Calculations with MACE-MPA-0, run in MACE 0.3.16, supplied the defect formation energy and maximum shift of a host atom of the 8 point defects in crystals that contain sodium collected in the table below.

```
crystal,crystal structure,defect,defect formation energy (eV),max. shift of a host atom (Å)
NaBi,P4/mmm,"O interstitial, cell of 33 atoms",-2.3,0.37
NaH,rock salt,"Li interstitial, cell of 33 atoms",0.5,0.40
Na2PtC2,P-3m1,"Cu interstitial, cell of 31 atoms",1.1,0.40
NaS,P-62m,"Na interstitial, cell of 37 atoms",1.3,0.36
NaLiPt4,F-43m,"Pt-on-Li antisite, cell of 24 atoms",2.4,0.02
NaMnCl3,R-3,"Cl vacancy, cell of 29 atoms",2.8,0.55
NaMnAs,P4/nmm,"Na-on-As antisite, cell of 24 atoms",3.5,0.27
Ba2NaTa3O9,P-3m1,"Ta vacancy (site 1 of 2), cell of 29 atoms",3.5,0.74
```

Knowing the maximum shift of a host atom of a crystal here says little about its defect formation energy, as the two do not follow each other in any clear way. Here the defects carry no charge, and their energies are calculated for exchange of atoms with the pure elements.